The table lists 10 crystals that contain copper. For each one it gives the formation energy, volume per atom and transverse speed of sound. All values were calculated with PET-OMat-S in UPET 0.3.1.

| crystal | formation energy (eV/atom) | volume per atom (Å³) | transverse speed of sound (km/s) |
|---|---|---|---|
| Co2Cu2N (P4/mmm) | 0.36 | 10.9 | 2.849 |
| NiCu2Ir2Ru3 (C222) | 0.15 | 13.2 | 2.712 |
| InNiCuSn (Pmm2) | 0.02 | 17.8 | 1.611 |
| NiCuSn3 (P3m1) | 0.01 | 20.6 | 1.091 |
| CuPdSn8 (C222) | -0.12 | 25.0 | 1.445 |
| GaCuTeS (Pm) | -0.19 | 27.0 | 1.260 |
| Al3InCu2Au2Te8 (C2) | -0.30 | 30.2 | 1.763 |
| Al2NiCu (P-6m2) | -0.31 | 13.0 | 3.474 |
| Al4CuRh (P4/mmm) | -0.36 | 16.7 | 3.143 |
| TiCoCu2Se4 (I-42m) | -0.41 | 22.0 | 1.534 |

NiCuSn3 has the lowest transverse speed of sound of all entries. Al2NiCu has the highest transverse speed of sound. As a rule, a larger volume per atom comes with a lower transverse speed of sound. There may be exceptions. Take Al3InCu2Au2Te8 and NiCuSn3. The volume per atom of Al3InCu2Au2Te8 is larger (30.2 Å³ vs. 20.6 Å³), but its transverse speed of sound is higher (1.763 km/s vs. 1.091 km/s). This goes against the trend. The mean transverse speed of sound is 1.382 km/s for the 3 crystals that contain tin. It is 2.391 km/s for the remaining crystals. Some of these crystals are known only on paper. These calculations do not tell us which ones can be made.